Listed below are 16 crystals of space group F-43m that contain oxygen together with their bulk modulus, lattice parameter a and shear modulus. All values were obtained from PET-OMat-S calculations performed in UPET.

| crystal | bulk modulus (GPa) | a (Å) | shear modulus (GPa) |
|---|---|---|---|
| TiGeO4 | 97.55 | 8.22 | 21.59 |
| NaLiZr4O8 | 99.46 | 9.18 | 38.02 |
| ZrSiO4 | 103.12 | 8.29 | 20.11 |
| SnSiO4 | 105.87 | 8.17 | 22.02 |
| HfSiO4 | 107.69 | 8.24 | 21.70 |
| TiSiO4 | 111.93 | 7.95 | 26.35 |
| ZnIn4NiO8 | 134.86 | 9.05 | 44.31 |
| BaSrVSbO6 | 151.75 | 8.14 | 53.11 |
| MgTi4NiO8 | 152.57 | 8.55 | 55.09 |
| NaYCo4O8 | 158.98 | 8.43 | 28.83 |
| Cr4CdCoO8 | 159.65 | 8.63 | 69.99 |
| Al4NiPdO8 | 179.74 | 8.31 | 31.88 |
| MgAl4CoO8 | 183.44 | 8.18 | 95.14 |
| MgCdCo4O8 | 184.94 | 8.30 | 57.97 |
| AlGaRu4O8 | 191.37 | 8.51 | 32.45 |
| MgCo4NiO8 | 192.37 | 8.14 | 58.46 |

A higher shear modulus goes, for most of the crystals, with a higher bulk modulus. One case that departs from this is NaLiZr4O8, whose shear modulus of 38.02 GPa exceeds the 26.35 GPa of TiSiO4, while its bulk modulus of 99.46 GPa is lower than the 111.93 GPa of TiSiO4. Within the table, the bulk modulus is highest for MgCo4NiO8, at 192.37 GPa, and lowest for TiGeO4, at 97.55 GPa. Separating the 4 crystals that contain silicon from the others gives mean values of the bulk modulus of 107.15 GPa and 157.22 GPa, respectively. The series TiSiO4 111.93 GPa, ZrSiO4 103.12 GPa, HfSiO4 107.69 GPa shows the bulk modulus rising at some steps and falling at others.